Elastic constant C33, elastic constant C11 and longitudinal speed of sound of crystals of space group I4/mmm that contain platinum

The table below lists the elastic constant C33, elastic constant C11 and longitudinal speed of sound of 15 crystals of space group I4/mmm that contain platinum, all calculated with PBEsol in the unnamed code.

| crystal | C33 (GPa) | C11 (GPa) | longitudinal speed of sound (km/s) |
|---|---|---|---|
| PtRhIr2 | 518.18 | 535 | 5.4 |
| MnFe2Pt5 | 329.37 | 387 | 4.6 |
| CuPt8 | 355.18 | 402 | 4.4 |
| Fe2PdPt5 | 324.94 | 398 | 4.6 |
| ZrPt8 | 357.68 | 410 | 4.5 |
| PtRhRu2 | 506.04 | 524 | 6.2 |
| NbPt8 | 381.99 | 419 | 4.5 |
| Cu2PtRh | 236.23 | 300 | 4.8 |
| Pt3Re | 480.64 | 479 | 5.0 |
| Al2NiPt | 183.64 | 282 | 5.0 |
| Cu2AgPt | 191.13 | 259 | 4.4 |
| MgPd2Pt5 | 318.66 | 310 | 4.5 |
| Fe2CoPt5 | 351.48 | 438 | 4.8 |
| NiCu2Pt | 258.47 | 257 | 4.8 |
| LiPt8 | 346.71 | 406 | 4.4 |

On the whole, crystals with a higher elastic constant C11 also have a higher elastic constant C33. The tendency is not without exceptions. Compare Al2NiPt and NiCu2Pt. Although Al2NiPt has the higher elastic constant C11 (282 GPa, with 257 GPa for NiCu2Pt), its elastic constant C33 is lower, at 183.64 GPa against 258.47 GPa. Elastic constant C33 runs from 183.64 GPa for Al2NiPt up to 518.18 GPa for PtRhIr2. Splitting the table, the 4 crystals that contain copper average 260.25 GPa in elastic constant C33, and the rest average 372.67 GPa.